**Calculated maximum shift of a host atom and gap between filled and empty levels for a set of point defects in crystals that contain oxygen**

The table below lists the maximum shift of a host atom and gap between filled and empty levels of 8 point defects in crystals that contain oxygen. All values were calculated with PBEsol+D3(BJ) in SIESTA.

```json
[
  {"crystal": "LiO", "crystal structure": "P6_3/mmc", "defect": "Li interstitial, cell of 33 atoms", "max. shift of a host atom (Å)": 0.930, "gap between filled and empty levels (eV)": 1.03},
  {"crystal": "Zn5CdO6", "crystal structure": "R3", "defect": "O vacancy (site 3 of 4), cell of 23 atoms", "max. shift of a host atom (Å)": 0.364, "gap between filled and empty levels (eV)": 1.30},
  {"crystal": "Si3SnO8", "crystal structure": "Cmmm", "defect": "O vacancy (next to 3 Si), cell of 23 atoms", "max. shift of a host atom (Å)": 0.103, "gap between filled and empty levels (eV)": 2.17},
  {"crystal": "Li2O", "crystal structure": "antifluorite", "defect": "Li vacancy, cell of 47 atoms", "max. shift of a host atom (Å)": 0.198, "gap between filled and empty levels (eV)": 0.00},
  {"crystal": "MgO", "crystal structure": "Pm-3n", "defect": "H interstitial, cell of 25 atoms", "max. shift of a host atom (Å)": 0.319, "gap between filled and empty levels (eV)": 0.00},
  {"crystal": "MgZnO2", "crystal structure": "Pmn2_1", "defect": "Zn vacancy, +0.8% biaxial strain in the (001) plane, cell of 31 atoms", "max. shift of a host atom (Å)": 0.333, "gap between filled and empty levels (eV)": 0.00},
  {"crystal": "La2Sn2O7", "crystal structure": "Fd-3m", "defect": "O vacancy (next to 4 La), cell of 43 atoms", "max. shift of a host atom (Å)": 0.047, "gap between filled and empty levels (eV)": 0.00},
  {"crystal": "Li6PBrO5", "crystal structure": "F-43m", "defect": "O vacancy (6-fold site), cell of 51 atoms", "max. shift of a host atom (Å)": 0.072, "gap between filled and empty levels (eV)": 2.33}
]
```

Of all the entries, the Li interstitial in LiO shows the largest maximum shift of a host atom (0.930 Å), while the O vacancy in La2Sn2O7 shows the smallest maximum shift of a host atom (0.047 Å). In the present set, the maximum shift of a host atom offers no clear indication of the gap between filled and empty levels.